### Distance to the site's neighbours, change in volume per atom and maximum gap near the Fermi level of point defects in crystals that contain nickel

Here we give calculated distance to the site's neighbours, change in volume per atom and maximum gap near the Fermi level for 12 point defects in crystals that contain nickel. All values come from r2SCAN+rVV10 runs in the unnamed code.

```
crystal     crystal structure                      defect  mean distance to neighbours (Å)  change in volume (%)  max. gap near the Fermi level (eV)
NiSnF6                    R-3  Pt-doped, cell of 32 atoms                           1.9540                -1.836                                 2.2
Ni2SiO4                spinel   P-doped, cell of 56 atoms                           1.5551                 0.240                                 2.2
TiNiO3                    R-3  Nb-doped, cell of 40 atoms                           2.0087                 1.169                                 2.0
Ta2NiO6              P4_2/mnm  Al-doped, cell of 36 atoms                           1.9500                -1.215                                 1.8
MnNiHO3                Cmc2_1  Al-doped, cell of 24 atoms                           1.8666                -1.284                                 1.6
Y2ZnNiO6                  R-3  Cd-doped, cell of 40 atoms                           2.1974                 3.626                                 1.4
NiO2                CdI2 type  Pd-doped, cell of 54 atoms                           1.9679                 0.972                                 1.2
NiMoO4                   P2/c  Ga-doped, cell of 24 atoms                           1.9821                -0.215                                 1.2
NiO                 rock salt   H-doped, cell of 32 atoms                           2.0386                -0.916                                 0.6
Zr3Ni3Sb4               I-43d  Au-doped, cell of 40 atoms                           2.7906                 1.572                                 0.5
MgTiNi2Sb2              I-42d  Co-doped, cell of 24 atoms                           2.5526                -0.096                                 0.5
ScNiSb           half-Heusler  Pt-doped, cell of 48 atoms                           2.6988                 0.982                                 0.3
```

For Pt-doped NiSnF6 and Pd-doped NiO2, the distance to the site's neighbours barely differs (1.9540 Å, 1.9679 Å), while the maximum gap near the Fermi level does (2.2 eV, 1.2 eV). Crystals with a larger distance to the site's neighbours tend to have a smaller maximum gap near the Fermi level. Pt-doped NiSnF6 runs against this trend: its distance to the site's neighbours is larger than that of Al-doped MnNiHO3 (1.9540 Å against 1.8666 Å), yet its maximum gap near the Fermi level, at 2.2 eV, is larger than the 1.6 eV of Al-doped MnNiHO3.